Crystals of space group P-4m2 that contain oxygen and their calculated band gaps

I used VASP 6.6.1 with HSEsol to calculate the band gaps of 12 crystals of space group P-4m2 that contain oxygen, and the table lists the results. Before these calculations, I relaxed the crystal structures with PBEsol. The mean atomic mass in the table is not a result of the calculations but follows from the chemical formula.

```
crystal           band gap (eV)  mean atomic mass (u)
Ba2Sr2Zr2SnPbO12          3.819                 57.51
ZrHfGe2O8                 4.708                 45.25
Al2O3                     1.591                 20.39
In2O3                     0.000                 55.53
YTaO4                     3.841                 55.64
TaAlO4                    4.479                 45.32
LaTaO4                    3.420                 63.98
ZrHfSn2O8                 4.755                 52.93
ZrHfTi2O8                 3.671                 41.12
HfTiO4                    3.850                 48.39
NbAlO4                    3.543                 30.65
ZrHfSi2O8                 5.023                 37.82
```

I find no clear connection between the band gap and the mean atomic mass of these crystals. At 5.023 eV, the band gap of ZrHfSi2O8 is the largest in the set. The smallest band gap belongs to In2O3, with 0.000 eV.